Degree of spin polarisation near the Fermi level, net spin moment per atom and density of states near the Fermi level for a set of crystals that contain ruthenium

Listed: degree of spin polarisation near the Fermi level, net spin moment per atom and density of states near the Fermi level of 10 crystals that contain ruthenium, computed with WC in FLEUR. Prior to these calculations, all structures had been relaxed with PBEsol. Mean atomic masses are taken from the formulas, not from the calculations.

| crystal | degree of spin polarisation (%) | net moment per atom (μB) | mean atomic mass (u) | DOS within 0.2 eV of the Fermi level (states/eV per atom) |
|---|---|---|---|---|
| VFeRu2 (Heusler) | 8 | 1.02 | 77.2 | 1.0 |
| Co8NiRu (P3m1) | 44 | 1.26 | 63.1 | 1.0 |
| YRu3Pb2 (P6/mmm) | 11 | 0.11 | 134.4 | 1.1 |
| Co7Ru (P4/mmm) | 28 | 1.16 | 64.2 | 1.4 |
| Co5Ru (Amm2) | 9 | 1.11 | 66.0 | 1.2 |
| TaRuO4 (Cmmm) | 20 | 0.05 | 57.7 | 0.6 |
| RuPbO3 (cubic perovskite) | 3 | 0.26 | 71.3 | 0.6 |
| CoRu (R-3m) | 5 | 0.42 | 80.0 | 1.4 |
| AlNi2Ru (Heusler) | 43 | 0.23 | 61.4 | 1.5 |
| AlCoRu (Cmcm) | 14 | 0.62 | 62.3 | 0.9 |

A higher degree of spin polarisation near the Fermi level mostly goes with a lower mean atomic mass here. Compare Co8NiRu (degree of spin polarisation near the Fermi level 44 %, mean atomic mass 63.1 u) with TaRuO4 (degree of spin polarisation near the Fermi level 20 %, mean atomic mass 57.7 u). Co8NiRu has the higher degree of spin polarisation near the Fermi level, yet the higher mean atomic mass. The degree of spin polarisation near the Fermi level ranges from 3 % for RuPbO3 to 44 % for Co8NiRu.